Calculated density, shear modulus, transverse speed of sound and formation energy of crystals that contain gallium

We report calculated density, shear modulus, transverse speed of sound and formation energy for 21 crystals that contain gallium. Calculations used PBEsol in GPAW.

```
crystal               density (g/cm³)  shear modulus (GPa)  transverse speed of sound (km/s)  formation energy (eV/atom)
GaB2SbAs2 (I-4m2)                 5.6                71.64                              3.58                        0.15
GaIn3Sb4 (Pmm2)                   5.7                22.15                              1.97                       −0.09
Al2GaIn3Sb6 (P-4m2)               5.3                24.97                              2.18                       −0.09
GaAuHg2Te4 (I-4)                  7.7                16.50                              1.47                       −0.18
Li4Ga4SiGe3 (P-43m)               4.4                39.71                              3.01                       −0.22
Ga2Te5 (I4/m)                     6.1                20.00                              1.80                       −0.22
AlGa5As6 (P3m1)                   5.0                41.51                              2.89                       −0.33
AlGa2As3 (Cmc2_1)                 4.7                39.90                              2.91                       −0.34
GaAlAs2 (I-42d)                   4.4                40.41                              3.01                       −0.37
Al2GaAs3 (Cm)                     4.2                40.02                              3.09                       −0.39
GaInSe2 (P4/mmm)                  6.4                21.39                              1.83                       −0.41
Sr3Ga3Si2GeH3 (R3)                4.5                43.40                              3.09                       −0.47
Sc2AlGaAs4 (Amm2)                 4.0                 6.63                              1.29                       −0.52
Ga2Pt (antifluorite)             10.7                24.02                              1.49                       −0.60
YGa3 (Cu3Au type)                 6.6                44.96                              2.60                       −0.60
NaGa2AgSe4 (I-4)                  4.8                11.33                              1.54                       −0.60
Ga5CuS8 (P-42m)                   3.9                29.41                              2.75                       −0.67
AlGaS3 (R3c)                      3.6                45.90                              3.55                       −0.85
Cs2GaInSe4 (I-42m)                5.1                11.60                              1.51                       −0.91
LiGaS2 (R-3m)                     3.6                44.24                              3.51                       −0.95
Cs2LiGaCl6 (Fm-3m)                3.7                13.57                              1.93                       −1.71
```

A higher transverse speed of sound is mostly accompanied by a higher shear modulus. Al2GaAs3 deviates from this trend: its transverse speed of sound (3.09 km/s) exceeds that of YGa3 (2.60 km/s), yet its shear modulus (40.02 GPa) is lower than that of YGa3 (44.96 GPa). The shear modulus ranges from 6.63 GPa for Sc2AlGaAs4 to 71.64 GPa for GaB2SbAs2.